Minimum direct gap and electronic permittivity of crystals that contain oxygen

We calculate the minimum direct gap and electronic permittivity of 15 crystals that contain oxygen. We use PBE and run the calculations in the unnamed plane-wave code. The table below shows the results. We list the mean atomic mass for comparison. It comes from the formula, not from the calculations.

```
crystal                    minimum direct gap (eV)  mean atomic mass (u)  electronic relative permittivity
BeO (P4_2/mnm)                               7.113                    13                              3.02
BPO4 (I-4)                                   7.404                    18                              2.61
TiO2 (P3_121)                                3.441                    27                              3.64
ZrSiO4 (F-43m)                               4.893                    31                              2.32
GeO2 (C222_1)                                3.283                    35                              2.79
SrTiO3 (I4/mcm)                              1.929                    37                              6.30
ZrO2 (Pca2_1)                                3.977                    41                              5.46
CaSb2O6 (P-31m)                              3.034                    42                              3.65
BaTiO3 (cubic perovskite)                    1.902                    47                              6.71
BaTiO3 (R3m)                                 3.056                    47                              5.53
Sr2MgWO6 (I4/m)                              3.054                    48                              4.34
Ba2ZnMoO6 (Fm-3m)                            2.346                    53                              5.33
Ba2YNbO6 (Fm-3m)                             3.031                    55                              4.80
SrHfO3 (cubic perovskite)                    4.003                    63                              4.39
SnPbO3 (cubic perovskite)                    2.064                    75                              6.30
```

The minimum direct gap and the electronic permittivity tend to move in opposite directions. A larger minimum direct gap usually goes with a lower electronic permittivity. CaSb2O6 has a minimum direct gap of 3.034 eV and an electronic permittivity of 3.65. ZrO2 has a larger minimum direct gap, 3.977 eV. Its electronic permittivity, 5.46, is nonetheless higher. This pair goes against the trend. Group the crystals. Those that contain barium (4 of them) average 5.59 in electronic permittivity. The remaining ones average 4.07.